The table lists densities of states near the Fermi level for 13 crystals that contain cobalt, calculated with rSCAN in VASP. Structures had been relaxed with PBEsol before these calculations. The atomic mass column is taken from the chemical formula alone.

<table>
<tr><th>crystal</th><th>mean atomic mass (u)</th><th>DOS within 0.2 eV of the Fermi level (states/eV per atom)</th></tr>
<tr><td>CoNi2W (F-43m)</td><td>90</td><td>1.078</td></tr>
<tr><td>Co2Rh (C2/m)</td><td>74</td><td>0.926</td></tr>
<tr><td>Co3Cu (P-6m2)</td><td>60</td><td>0.880</td></tr>
<tr><td>LaGaInCo (Cmmm)</td><td>96</td><td>0.844</td></tr>
<tr><td>Fe2CoNi2 (I4mm)</td><td>58</td><td>0.695</td></tr>
<tr><td>Nb3Co3SiGe2 (P-62m)</td><td>70</td><td>0.664</td></tr>
<tr><td>InCoNi (P3m1)</td><td>77</td><td>0.658</td></tr>
<tr><td>Co3Ge2Te2 (R-3m)</td><td>82</td><td>0.571</td></tr>
<tr><td>GdCoAgB2 (I-4m2)</td><td>69</td><td>0.556</td></tr>
<tr><td>Co2RuSi6 (I4/mmm)</td><td>43</td><td>0.377</td></tr>
<tr><td>Co3NiSi4 (R3)</td><td>43</td><td>0.375</td></tr>
<tr><td>AlCo (CsCl type)</td><td>43</td><td>0.360</td></tr>
<tr><td>CoCuSi2 (Pmc2_1)</td><td>45</td><td>0.281</td></tr>
</table>

Density of states near the Fermi level ranges from 0.281 states/eV per atom for CoCuSi2 to 1.078 states/eV per atom for CoNi2W. Where the density of states near the Fermi level is higher, the mean atomic mass is usually higher too. Compare Co3Cu and Co3Ge2Te2: the density of states near the Fermi level is higher for Co3Cu (0.880 states/eV per atom, against 0.571 states/eV per atom), but the mean atomic mass is lower (60 u, against 82 u). Averaged over the 4 crystals that contain silicon, the density of states near the Fermi level is 0.424 states/eV per atom. The remaining crystals average 0.730 states/eV per atom.